### Calculated formation energy and minimum direct gap of crystals of space group R3

The following table reports calculated formation energy and minimum direct gap for 14 crystals of space group R3, obtained with r2SCAN in GPAW. The mean atomic mass listed in the table is not a calculated quantity but follows directly from the chemical formula.

| crystal | formation energy (eV/atom) | mean atomic mass (u) | minimum direct gap (eV) |
|---|---|---|---|
| ZnSn2PbO6 | -1.5815 | 61 | 2.402 |
| Mg3SeS2 | -1.6038 | 36 | 3.820 |
| Ag6SbPS6 | -0.1970 | 71 | 1.855 |
| ZrSi5Ge2C4 | 0.0109 | 35 | 1.059 |
| SnAsPS6 | -0.0909 | 46 | 0.854 |
| GaIn3S6 | -0.7334 | 61 | 1.101 |
| K6NbVSe8 | -1.2851 | 63 | 1.578 |
| CsCdAs3O6 | -1.3442 | 51 | 3.206 |
| Sc2AlBiO6 | -2.9663 | 42 | 3.153 |
| BaSrScNbO6 | -3.4122 | 46 | 3.388 |
| La2LuAlO6 | -3.4632 | 58 | 4.721 |
| CsKHfH6O6 | -1.7744 | 30 | 5.670 |
| Ag6AsPS6 | -0.1762 | 68 | 1.884 |
| Ru4SiGe3 | -0.3646 | 81 | 0.295 |

For the majority of entries, a crystal whose minimum direct gap is larger than that of another has a lower formation energy. Comparing Ag6AsPS6 and GaIn3S6 shows a deviation from this behaviour, since Ag6AsPS6 combines a larger minimum direct gap (1.884 eV against 1.101 eV) with a formation energy that is higher (-0.1762 eV/atom against -0.7334 eV/atom).